# Films that contain oxygen: ionisation energy and net spin moment per atom

The following values of ionisation energy and net spin moment per atom were calculated for 12 films that contain oxygen with r2SCAN, using VASP. All structures were relaxed with PBE before these calculations.

```json
[
  {"crystal": "GdO(110)", "crystal structure": "zinc blende", "film": "7.6 Å", "ionisation energy (eV)": 3.15, "net moment per atom (μB)": 3.51},
  {"crystal": "Sr2MnO4(001)", "crystal structure": "I4/mmm", "film": "12.5 Å", "ionisation energy (eV)": 3.82, "net moment per atom (μB)": 0.43},
  {"crystal": "Li2CuO2(010)", "crystal structure": "Immm", "film": "5.6 Å", "ionisation energy (eV)": 3.91, "net moment per atom (μB)": 0.20},
  {"crystal": "YCrO3(100)", "crystal structure": "Pnma", "film": "5.6 Å", "ionisation energy (eV)": 4.61, "net moment per atom (μB)": 0.60},
  {"crystal": "BaFe2P2O8(100)", "crystal structure": "P-1", "film": "4.0 Å", "ionisation energy (eV)": 4.72, "net moment per atom (μB)": 0.62},
  {"crystal": "HfVO4(110)", "crystal structure": "I4_1md", "film": "4.7 Å", "ionisation energy (eV)": 5.15, "net moment per atom (μB)": 0.17},
  {"crystal": "NbVO4(100)", "crystal structure": "I-4m2", "film": "3.9 Å", "ionisation energy (eV)": 5.19, "net moment per atom (μB)": 0.33},
  {"crystal": "Sr3Mn2O5(001)", "crystal structure": "–", "film": "13 Å, Mn at the surface", "ionisation energy (eV)": 5.28, "net moment per atom (μB)": 1.00},
  {"crystal": "VO2(001)", "crystal structure": "rutile", "film": "4.3 Å", "ionisation energy (eV)": 5.35, "net moment per atom (μB)": 0.11},
  {"crystal": "TiVO4(010)", "crystal structure": "Cmmm", "film": "6.6 Å", "ionisation energy (eV)": 5.75, "net moment per atom (μB)": 0.17},
  {"crystal": "V2Mn2O7(110)", "crystal structure": "C2/m", "film": "15.3 Å", "ionisation energy (eV)": 5.81, "net moment per atom (μB)": 0.91},
  {"crystal": "CaMnO3(100)", "crystal structure": "Pnma", "film": "10.7 Å", "ionisation energy (eV)": 6.09, "net moment per atom (μB)": 0.60}
]
```

The net spin moment per atom varies without clear dependence on the ionisation energy in this table.